Calculated Fermi velocity and density of states near the Fermi level of crystals of two elements

We calculate the Fermi velocity and density of states near the Fermi level of 11 crystals of two elements with vdW-DF-cx in SIESTA, and the following table reports the results. A relaxation with r2SCAN precedes these calculations and fixes the crystal structures. Unlike the other columns, the mean atomic mass requires no calculation, since the formula determines it.

<table>
<tr><th>crystal</th><th>structure</th><th>mean atomic mass (u)</th><th>mean Fermi velocity (×10⁵ m/s)</th><th>DOS within 0.2 eV of the Fermi level (states/eV per atom)</th></tr>
<tr><td>FeCo3</td><td>Cu3Au type</td><td>58.2</td><td>2.93</td><td>1.11</td></tr>
<tr><td>NbRe</td><td>Cmmm</td><td>139.6</td><td>7.13</td><td>0.59</td></tr>
<tr><td>VRu</td><td>Imma</td><td>76.0</td><td>3.55</td><td>0.92</td></tr>
<tr><td>TiPd</td><td>Pmma</td><td>77.1</td><td>2.94</td><td>1.18</td></tr>
<tr><td>TiAl</td><td>P4/nmm</td><td>37.4</td><td>2.49</td><td>0.96</td></tr>
<tr><td>NbAl3</td><td>I4/mmm</td><td>43.5</td><td>2.88</td><td>0.16</td></tr>
<tr><td>NbW</td><td>Cmmm</td><td>138.4</td><td>7.56</td><td>0.62</td></tr>
<tr><td>NiCu2</td><td>Immm</td><td>61.9</td><td>4.49</td><td>0.59</td></tr>
<tr><td>RuW</td><td>Imma</td><td>142.5</td><td>3.20</td><td>1.08</td></tr>
<tr><td>TaNb</td><td>Cmmm</td><td>136.9</td><td>5.28</td><td>1.44</td></tr>
<tr><td>NbNi3</td><td>I4/mmm</td><td>67.2</td><td>3.97</td><td>0.43</td></tr>
</table>

For the Fermi velocity, NbW marks the upper end of the table at 7.56 ×10⁵ m/s, and TiAl marks the lower end at 2.49 ×10⁵ m/s. The table shows a general tendency for the Fermi velocity to rise as the mean atomic mass rises. Compare TiPd with NiCu2. The mean atomic mass of TiPd is higher (77.1 u against 61.9 u), while its Fermi velocity is lower (2.94 ×10⁵ m/s against 4.49 ×10⁵ m/s). The tendency fails again for RuW and TaNb. RuW has the higher mean atomic mass, 142.5 u against 136.9 u, while its Fermi velocity of 3.20 ×10⁵ m/s remains lower than the 5.28 ×10⁵ m/s we find for TaNb. If we separate the 5 crystals that contain niobium from the rest, their mean Fermi velocity is 5.36 ×10⁵ m/s, against 3.27 ×10⁵ m/s for the remainder. A near match in mean atomic mass between NbW (138.4 u) and TaNb (136.9 u) does not carry over to the Fermi velocity, which is 7.56 ×10⁵ m/s for the one and 5.28 ×10⁵ m/s for the other.